## Electron affinity, minimum direct gap, ionisation energy and mean nearest-neighbour distance computed for films that contain chlorine

The table listed the electron affinity, minimum direct gap, ionisation energy and mean nearest-neighbour distance of 17 films that contain chlorine, calculated with r2SCAN in VASP 6.6.1.

```json
[
  {"crystal": "CsCl(110)", "crystal structure": "CsCl type", "film": "11.2 Å", "electron affinity (eV)": 0.53, "minimum direct gap (eV)": 5.14, "ionisation energy (eV)": 5.669, "mean nearest-neighbour distance (Å)": 3.542},
  {"crystal": "RbK2Cl3(010)", "crystal structure": "Immm", "film": "12.7 Å", "electron affinity (eV)": 0.79, "minimum direct gap (eV)": 5.63, "ionisation energy (eV)": 6.419, "mean nearest-neighbour distance (Å)": 3.165},
  {"crystal": "KCl(110)", "crystal structure": "rock salt", "film": "13.3 Å", "electron affinity (eV)": 0.92, "minimum direct gap (eV)": 5.15, "ionisation energy (eV)": 6.071, "mean nearest-neighbour distance (Å)": 3.091},
  {"crystal": "NaCl(001)", "crystal structure": "rock salt", "film": "14.0 Å", "electron affinity (eV)": 1.08, "minimum direct gap (eV)": 5.97, "ionisation energy (eV)": 7.053, "mean nearest-neighbour distance (Å)": 2.772},
  {"crystal": "SrCl2(110)", "crystal structure": "fluorite", "film": "12.2 Å", "electron affinity (eV)": 1.14, "minimum direct gap (eV)": 5.29, "ionisation energy (eV)": 6.426, "mean nearest-neighbour distance (Å)": 2.965},
  {"crystal": "Rb2ICl(110)", "crystal structure": "P4/mmm", "film": "11.7 Å", "electron affinity (eV)": 1.17, "minimum direct gap (eV)": 4.37, "ionisation energy (eV)": 5.453, "mean nearest-neighbour distance (Å)": 3.467},
  {"crystal": "Ba2PCl(11-20)", "crystal structure": "R-3m", "film": "4.6 Å", "electron affinity (eV)": 1.36, "minimum direct gap (eV)": 1.67, "ionisation energy (eV)": 3.021, "mean nearest-neighbour distance (Å)": 2.982},
  {"crystal": "BaCl2(010)", "crystal structure": "Pnma", "film": "7.0 Å", "electron affinity (eV)": 1.44, "minimum direct gap (eV)": 5.86, "ionisation energy (eV)": 7.300, "mean nearest-neighbour distance (Å)": 3.020},
  {"crystal": "CsTlICl(110)", "crystal structure": "P4mm", "film": "13.7 Å", "electron affinity (eV)": 1.73, "minimum direct gap (eV)": 3.45, "ionisation energy (eV)": 5.184, "mean nearest-neighbour distance (Å)": 3.164},
  {"crystal": "TlCl(001)", "crystal structure": "rock salt", "film": "12.7 Å", "electron affinity (eV)": 2.32, "minimum direct gap (eV)": 3.44, "ionisation energy (eV)": 5.752, "mean nearest-neighbour distance (Å)": 2.963},
  {"crystal": "CsAgCl2(001)", "crystal structure": "Cmcm", "film": "11.1 Å", "electron affinity (eV)": 2.40, "minimum direct gap (eV)": 3.27, "ionisation energy (eV)": 5.672, "mean nearest-neighbour distance (Å)": 2.793},
  {"crystal": "InCl(001)", "crystal structure": "Cmcm", "film": "6.7 Å", "electron affinity (eV)": 3.08, "minimum direct gap (eV)": 2.41, "ionisation energy (eV)": 5.388, "mean nearest-neighbour distance (Å)": 2.779},
  {"crystal": "YTeCl(11-20)", "crystal structure": "P6_3mc", "film": "6.4 Å", "electron affinity (eV)": 3.28, "minimum direct gap (eV)": 1.88, "ionisation energy (eV)": 5.160, "mean nearest-neighbour distance (Å)": 2.727},
  {"crystal": "Rb2TeCl6(111)", "crystal structure": "Fm-3m", "film": "12.2 Å", "electron affinity (eV)": 3.41, "minimum direct gap (eV)": 3.00, "ionisation energy (eV)": 6.283, "mean nearest-neighbour distance (Å)": 2.762},
  {"crystal": "CuCl(110)", "crystal structure": "zinc blende", "film": "5.6 Å", "electron affinity (eV)": 3.72, "minimum direct gap (eV)": 1.99, "ionisation energy (eV)": 5.493, "mean nearest-neighbour distance (Å)": 2.252},
  {"crystal": "CdCl2(001)", "crystal structure": "Pnnm", "film": "9.7 Å", "electron affinity (eV)": 4.60, "minimum direct gap (eV)": 3.12, "ionisation energy (eV)": 7.662, "mean nearest-neighbour distance (Å)": 2.552},
  {"crystal": "Rb2PdCl6(111)", "crystal structure": "Fm-3m", "film": "11.4 Å", "electron affinity (eV)": 5.41, "minimum direct gap (eV)": 1.63, "ionisation energy (eV)": 7.027, "mean nearest-neighbour distance (Å)": 2.580}
]
```

A larger mean nearest-neighbour distance mostly went together with a smaller electron affinity. The tendency did not hold for CsTlICl(110) and NaCl(001). With a larger mean nearest-neighbour distance (3.164 Å against 2.772 Å), CsTlICl(110) nevertheless had the larger electron affinity of the two (1.73 eV against 1.08 eV). Rb2PdCl6(111) showed the largest electron affinity in the table (5.41 eV), while the smallest electron affinity, 0.53 eV, was found for CsCl(110). NaCl(001) and InCl(001) had nearly the same mean nearest-neighbour distance, 2.772 Å and 2.779 Å, but clearly different values of electron affinity, 1.08 eV and 3.08 eV.